Maximum gap near the Fermi level and change in volume per atom of zinc-doped crystals

This page collects the calculated maximum gap near the Fermi level and change in volume per atom of 12 zinc-doped crystals, obtained with r2SCAN+rVV10 in the unnamed code.

```
crystal     crystal structure                                                               defect  max. gap near the Fermi level (eV)  change in volume (%)
HgCN2                  P2_1/c                                           Zn-doped, cell of 32 atoms                               2.241                 -2.94
CuInS2                  P-4m2                                           Zn-doped, cell of 32 atoms                               0.531                 -1.73
MgAg2SnTe4              I-42m                                           Zn-doped, cell of 40 atoms                               0.311                 -0.93
GaCd2AgTe4              I-42m                                           Zn-doped, cell of 32 atoms                               1.021                 -0.45
Al3InAs3P                  Pm                                           Zn-doped, cell of 32 atoms                               1.519                 -0.31
Al8SbAs7                   C2                                           Zn-doped, cell of 32 atoms                               1.462                 -0.22
AlGa3O6                    R3                                           Zn-doped, cell of 40 atoms                               3.961                  0.43
SrTiO3                 I4/mcm                                           Zn-doped, cell of 40 atoms                               1.833                  0.49
MgAl2O4                  Cmcm                                           Zn-doped, cell of 70 atoms                               5.798                  0.69
LiCl                     Immm  Zn-doped, +1.5% biaxial strain in the (110) plane, cell of 54 atoms                               3.978                  0.81
SiN2                     Pa-3                                           Zn-doped, cell of 48 atoms                               4.596                  1.37
GaBO3                    R-3c                                           Zn-doped, cell of 40 atoms                               4.128                  2.83
```

- Zn-doped GaBO3 has the largest change in volume per atom in the table, 2.83 %, and Zn-doped HgCN2 the smallest change in volume per atom, -2.94 %.
- Crystals with a larger change in volume per atom mostly have a larger maximum gap near the Fermi level as well.
- Compare Zn-doped GaCd2AgTe4 and Zn-doped HgCN2: the change in volume per atom of Zn-doped GaCd2AgTe4 is larger (-0.45 % against -2.94 %), but its maximum gap near the Fermi level is smaller (1.021 eV against 2.241 eV).
- The change in volume per atom averages 1.11 % among the 4 crystals that contain oxygen and -0.55 % among the rest.